Computed change in volume per atom, substitution energy and distance to the site's neighbours of sulfur-doped crystals

The values of change in volume per atom, substitution energy and distance to the site's neighbours below were calculated, not measured. They cover 6 sulfur-doped crystals and were obtained with PBE+D3 in CP2K 2026.2.

```
crystal,crystal structure,defect,change in volume (%),substitution energy (eV),mean distance to neighbours (Å)
Ge3N4,I-43d,"S-doped, cell of 28 atoms",5.6,2.325,2.264
Al2Se2BrCl,Pmm2,"S-doped, −1.2% biaxial strain in the (001) plane, cell of 24 atoms",0.0,1.230,2.226
Cd2PCl,R3m,"S-doped, +2.4% biaxial strain in the (0001) plane, cell of 28 atoms",-0.1,0.129,2.594
BiSbTe2Se,R3m,"S-doped, cell of 35 atoms",-0.5,-0.007,3.025
Al2AsP,R3m,"S-doped, +1.5% biaxial strain in the (0001) plane, cell of 28 atoms",-1.0,0.000,2.455
LiI,NiAs type,"S-doped, cell of 48 atoms",-1.3,1.967,2.448
```

For the substitution energy, S-doped BiSbTe2Se marks the low end of the table and S-doped Ge3N4 the high end. The distance to the site's neighbours and the substitution energy tend to move in opposite directions. The tendency does not hold for S-doped Ge3N4 and S-doped Al2Se2BrCl. S-doped Ge3N4 has a larger distance to the site's neighbours (2.264 Å vs. 2.226 Å). Its substitution energy is nonetheless higher (2.325 eV vs. 1.230 eV). A similar distance to the site's neighbours does not mean a similar substitution energy. S-doped Al2AsP and S-doped LiI have 2.455 Å and 2.448 Å, but 0.000 eV and 1.967 eV.